## Crystals of space group F-43m that contain molybdenum: lattice parameter a and formation energy

The table lists the lattice parameter a and formation energy of 6 crystals of space group F-43m that contain molybdenum, calculated with LAK in VASP 6.6.1.

| crystal | a (Å) | formation energy (eV/atom) |
|---|---|---|
| TaW2Mo | 6.45 | -0.10 |
| NbRuMo2 | 6.41 | -0.05 |
| TiNbMo2 | 6.49 | -0.02 |
| Na4WMoO8 | 9.05 | -2.41 |
| NbWMo2 | 6.46 | -0.04 |
| NbVMo2 | 6.40 | -0.05 |

Sorted by lattice parameter a, the crystals show no systematic order in formation energy. Averaged over the 3 crystals that contain tungsten, the lattice parameter a is 7.32 Å, compared with 6.43 Å for the rest. The lattice parameter a ranges from 6.40 Å for NbVMo2 to 9.05 Å for Na4WMoO8.